Transverse speed of sound, Poisson's ratio, volume per atom and longitudinal speed of sound of crystals that contain barium

The table holds transverse speed of sound, Poisson's ratio, volume per atom and longitudinal speed of sound for 15 crystals that contain barium. The values come from PET-MAD-S 1.6+D3(BJ) calculations run in UPET 0.3.1.

| crystal | transverse speed of sound (km/s) | Poisson's ratio | volume per atom (Å³) | longitudinal speed of sound (km/s) |
|---|---|---|---|---|
| BaSr3F8 (Pm-3m) | 2.8 | 0.2884 | 16.916 | 5.09 |
| Ba3CaH8 (Pm-3m) | 2.8 | 0.1571 | 18.363 | 4.37 |
| BaZnAsF (P4/nmm) | 2.3 | 0.2550 | 21.068 | 4.03 |
| Ba2TiPbO6 (Fm-3m) | 3.5 | 0.2404 | 14.095 | 6.06 |
| Ba7SrZn4S12 (Pm) | 2.5 | 0.2473 | 25.911 | 4.35 |
| BaSrBi (Imm2) | 1.8 | 0.2078 | 40.987 | 2.93 |
| BaCaNCl (R3m) | 2.7 | 0.2573 | 22.636 | 4.69 |
| Ba6BiAsN2 (Fm-3m) | 2.2 | 0.2378 | 31.771 | 3.71 |
| Ba3SrF8 (Pm-3m) | 2.5 | 0.2966 | 18.681 | 4.67 |
| BaSrCa2N2Cl2 (R3m) | 3.1 | 0.2281 | 21.618 | 5.16 |
| Ba2ZrSnO6 (P4/mmm) | 3.9 | 0.2287 | 14.368 | 6.63 |
| BaZnSbF (P4/nmm) | 2.1 | 0.2665 | 23.587 | 3.67 |
| Ba5Sr3Zn4S12 (Pm) | 2.6 | 0.2511 | 25.117 | 4.50 |
| BaScGeH (P-6m2) | 2.6 | 0.2345 | 22.463 | 4.45 |
| BaLiTeF (P4/nmm) | 2.3 | 0.2361 | 24.220 | 3.86 |

Of all entries, BaSrBi has the largest volume per atom, at 40.987 Å³, and Ba2TiPbO6 the smallest, at 14.095 Å³. Where the transverse speed of sound is higher, the volume per atom is mostly smaller. Compare Ba5Sr3Zn4S12 with BaZnAsF: transverse speed of sound 2.6 km/s against 2.3 km/s, volume per atom 25.117 Å³ against 21.068 Å³. The transverse speed of sound of Ba5Sr3Zn4S12 is higher, yet its volume per atom is larger.